**The electron affinity, ionisation energy and band gap of films with (100) faces from calculation**

The following table reports calculated values of the electron affinity, ionisation energy and band gap for 19 films with (100) faces, obtained at the HSE06@PBE level in GPAW 26.7.0. All crystals were first relaxed at the PBEsol level, and these structures were then used throughout.

```
crystal        crystal structure             film  electron affinity (eV)  ionisation energy (eV)  band gap (eV)
Al2GaP3(100)                Imm2            5.8 Å                     4.9                   6.014            1.1
CdPb3Te4(100)               C2/m           14.6 Å                     3.2                   4.343            1.1
Bi2Se3(100)                 Pnma            5.8 Å                     4.3                   5.752            1.5
Ga2AsP(100)               Pmn2_1            7.9 Å                     3.8                   5.547            1.7
AlGaS3(100)                 C2/m            7.6 Å                     5.1                   6.888            1.8
BaCdPF(100)               P4/nmm            8.6 Å                     2.3                   4.113            1.8
Ga2InP3(100)                Imm2            7.9 Å                     3.8                   5.736            2.0
GaIn2P3(100)               I-4m2            4.0 Å                     3.5                   5.757            2.3
Ba2ZrS4(100)              I4/mmm            9.9 Å                     2.8                   5.181            2.4
CdHgS2(100)               Pmn2_1            6.2 Å                     4.0                   6.548            2.5
Si5Ge(100)                 I-4m2  3.9 Å, H-capped                     2.6                   5.480            2.9
SnO2(100)               P4_2/mnm            7.2 Å                     6.2                   9.165            3.0
PbCl2(100)                  Pnma           11.3 Å                     2.6                   6.507            3.9
MgAs2O6(100)            P4_2/mnm            6.7 Å                     5.8                   9.732            3.9
PbBrF(100)                P4/nmm            4.1 Å                     3.1                   7.563            4.4
RbGeCl3(100)              P2_1/m           10.9 Å                     1.8                   6.537            4.7
MgTaNbO6(100)            P-42_1m            9.5 Å                     4.3                   9.216            4.9
ZrSiO4(100)                I-4m2            7.4 Å                     2.2                   7.076            4.9
ZrHfO4(100)                 P2_1           10.1 Å                     3.1                   8.241            5.2
```

On the whole, the band gap and the ionisation energy rise together: where the band gap is larger, the ionisation energy is usually higher too. One pair that goes against it is Ba2ZrS4(100) and Al2GaP3(100). Although Ba2ZrS4(100) has the larger band gap, 2.4 eV compared with 1.1 eV, its ionisation energy of 5.181 eV is lower than the 6.014 eV of Al2GaP3(100). A further exception is found in Si5Ge(100) and AlGaS3(100): Si5Ge(100) has the larger band gap (2.9 eV against 1.8 eV), yet its ionisation energy of 5.480 eV is lower than the 6.888 eV of AlGaS3(100). Averaged over the 5 crystals that contain oxygen, the band gap is 4.4 eV, while the other crystals average 2.4 eV.